# Surface energy and mean nearest-neighbour distance for a set of films with (001) faces

Listed here are 12 films with (001) faces together with their surface energy and mean nearest-neighbour distance, each obtained from a PET-OMat-S calculation in UPET.

| crystal | crystal structure | film | surface energy (J/m²) | mean nearest-neighbour distance (Å) |
|---|---|---|---|---|
| MnB(001) | Pnma | 6.1 Å | 3.2 | 1.9339 |
| Ti2N(001) | rutile | 7.6 Å | 2.6 | 2.0068 |
| Al9Ir2(001) | P2_1/c | 4.4 Å | 1.5 | 2.4541 |
| Zn2Cu5(001) | C2/m | 11.6 Å | 1.5 | 2.5181 |
| TaW3Si8(001) | C2/m | 4.0 Å | 2.2 | 2.5450 |
| MoSi2(001) | I4/mmm | 11.8 Å | 2.1 | 2.5579 |
| FeMo2(001) | Fmmm | 12.9 Å | 2.9 | 2.5771 |
| CeSi(001) | Pnma | 5.9 Å | 1.0 | 2.6791 |
| ZrTe(001) | Pnma | 7.0 Å | 0.5 | 2.9033 |
| PbS(001) | rock salt | 9.0 Å | 0.2 | 2.9034 |
| Ca2Ag7(001) | Cmcm | 14.3 Å | 0.7 | 2.9109 |
| In(001) | I4/mmm | 6.7 Å | 0.3 | 3.3259 |

Taken as a whole, the table shows a tendency for the surface energy to be lower in crystals whose mean nearest-neighbour distance is larger. Not every pair follows the pattern. For FeMo2(001) and Al9Ir2(001), the mean nearest-neighbour distances are 2.5771 Å and 2.4541 Å, so FeMo2(001) has the larger mean nearest-neighbour distance, yet the surface energies are 2.9 J/m² and 1.5 J/m², and the surface energy of FeMo2(001) is the higher one.